Mean nearest-neighbour distance and surface energy across films with (100) faces that contain oxygen

The numbers below are calculated, not measured. They give mean nearest-neighbour distance and surface energy for 14 films with (100) faces that contain oxygen, from PET-OMat-S+D3(BJ) runs in UPET.

```
crystal       crystal structure    film  mean nearest-neighbour distance (Å)  surface energy (J/m²)
NaNO2(100)                 Imm2   5.3 Å                                 1.56                  0.348
GaPO4(100)                  I-4  10.0 Å                                 1.59                  0.966
MgSiO3(100)                C2/m  10.3 Å                                 1.78                  1.282
AlGaO3(100)                C2/m   5.9 Å                                 1.82                  0.670
BiVO4(100)             I4_1/amd  11.0 Å                                 1.84                  0.528
ZrGeO4(100)                C2/m  16.9 Å                                 1.86                  0.750
Ga2O3(100)                 C2/m   6.1 Å                                 1.88                  0.684
Na3VO4(100)               I-42m   5.0 Å                                 1.90                  0.904
MgSb2O6(100)           P4_2/mnm   7.1 Å                                 1.97                  1.528
HfSnO4(100)              P2_1/m  11.3 Å                                 2.00                  1.549
ZrO2(100)              P4_2/nmc   7.1 Å                                 2.03                  1.347
SnO2(100)                rutile   7.2 Å                                 2.05                  1.427
Mg5ZnO6(100)               C2/m  13.6 Å                                 2.07                  2.617
PbO2(100)                  Pbcn   7.6 Å                                 2.14                  1.293
```

There is a rough trend. A higher surface energy mostly comes with a larger mean nearest-neighbour distance. MgSiO3(100) and Ga2O3(100) go against this. MgSiO3(100) has the higher surface energy of the two (1.282 J/m² against 0.684 J/m²), but its mean nearest-neighbour distance is smaller: 1.78 Å against 1.88 Å. Mg5ZnO6(100) has the highest surface energy, at 2.617 J/m². NaNO2(100) has the lowest, at 0.348 J/m².